The following table gives calculated elastic constant C13, band gap and Poisson's ratio for 10 crystals that contain selenium. The calculations used PBEsol and were carried out in VASP.

```
crystal	structure	C13 (GPa)	band gap (eV)	Poisson's ratio
ScAl2InSe6	R3	50	1.3	0.317
CsKZnSe2	P-4m2	20	0.7	0.391
ZnHgTeSe	P3m1	33	0.0	0.340
Ga2Se3	R-3c	44	0.0	0.381
GaCuSe2	P6_3/mmc	39	0.0	0.405
Al2AgAsSe2	I-4m2	54	0.8	0.343
Hg3SeS2	P3m1	41	0.0	0.378
Li6SeS2	I4/mmm	20	3.0	0.191
SeO3	R-3c	89	0.8	0.125
SiSe2	P4_12_12	15	1.3	0.201
```

The table shows an inverse tendency between band gap and Poisson's ratio. A larger band gap mostly comes with a lower Poisson's ratio. CsKZnSe2 and ZnHgTeSe go against this tendency. The band gap of CsKZnSe2 (0.7 eV) is larger than that of ZnHgTeSe (0.0 eV), yet its Poisson's ratio (0.391) is higher than the Poisson's ratio of ZnHgTeSe (0.340). The highest Poisson's ratio in the table belongs to GaCuSe2, and the lowest Poisson's ratio belongs to SeO3.

Band gaps calculated with PBEsol are usually smaller than measured ones. These results do not establish that each crystal can be made. Some of them exist only as calculated structures.